For 16 crystals that contain calcium, the elastic constant C33, elastic constant C11 and Young's modulus were calculated with SevenNet-0, using SevenNet. The results are given in the table below. The mean atomic mass follows from the chemical formula alone and is not a result of the calculations.

```
crystal,structure,C33 (GPa),mean atomic mass (u),C11 (GPa),Young's modulus (GPa)
SrCaGe2O6,P4/mmm,290.04,37,287,267.47
Ca2VFeO6,P4/mmm,250.53,28,250,185.49
CaZn2O3,I4/mmm,242.83,36,196,137.12
Ca2ZnCdO4,P4/mmm,196.12,40,184,147.96
CaSnO3,R-3,168.44,41,215,137.26
SrCaCo2O4,I4/mmm,130.14,39,220,102.88
Ca3SeO2,P-3m1,121.83,39,113,95.37
CaAlAsO,P6_3mc,96.34,39,97,76.70
CaTiBePb2,P4/nmm,94.30,102,64,35.24
Ca3BPO3,P6_3/mmc,84.21,26,126,89.18
CaNi4Si2Pb,P-6m2,80.70,67,160,75.90
CaGaAsO,P6_3mc,79.52,50,86,64.12
CaSnS2,R-3m,74.89,56,85,63.98
CaHgC2O6,R-3,74.24,36,122,39.79
Ca2PbCl6,P-3m1,45.46,56,50,28.97
CaLi5,P6/mmm,26.12,12,32,24.15
```

The highest Young's modulus in the table belongs to SrCaGe2O6, at 267.47 GPa, and the lowest to CaLi5, at 24.15 GPa. On the whole, a higher elastic constant C33 goes together with a higher Young's modulus in this table. One exception concerns CaTiBePb2 and CaGaAsO. The elastic constant C33 is higher for CaTiBePb2 (94.30 GPa) than for CaGaAsO (79.52 GPa), while the Young's modulus of CaTiBePb2, at 35.24 GPa, is lower than that of CaGaAsO, at 64.12 GPa. For the 11 crystals that contain oxygen, the Young's modulus averages 122.12 GPa. The other crystals average 45.65 GPa.